Volume per atom and density for crystals that contain antimony

Calculations with r2SCAN in VASP supplied the volume per atom and density shown here for 9 crystals that contain antimony. Mean atomic mass is not a calculated result but follows from the chemical formula.

```
crystal,structure,mean atomic mass (u),volume per atom (Å³),density (g/cm³)
Si3Sb,Cu3Au type,52,18.6,4.59
Ga4SbP3,P3m1,62,22.3,4.60
Mg3BiSb,P3m1,81,27.0,4.96
RuSbS3,cubic perovskite,64,19.7,5.39
Ga4Sb3As,P-43m,90,27.3,5.47
CuSb,Imm2,93,24.4,6.31
AuSb3,Im-3m,141,25.9,9.01
HgSb,WC type,161,28.4,9.41
PtSb2,Pa-3,146,22.9,10.59
```

Values of volume per atom range from 18.6 Å³ for Si3Sb up to 28.4 Å³ for HgSb. Crystals with a higher mean atomic mass mostly have a larger volume per atom as well, though not without exceptions.

Consider PtSb2 and Mg3BiSb. Although the mean atomic mass of PtSb2 is higher (146 u against 81 u), its volume per atom is smaller: 22.9 Å³ against 27.0 Å³. Also against the trend: AuSb3 has a higher mean atomic mass than Ga4Sb3As (141 u vs. 90 u) but a smaller volume per atom (25.9 Å³ vs. 27.3 Å³).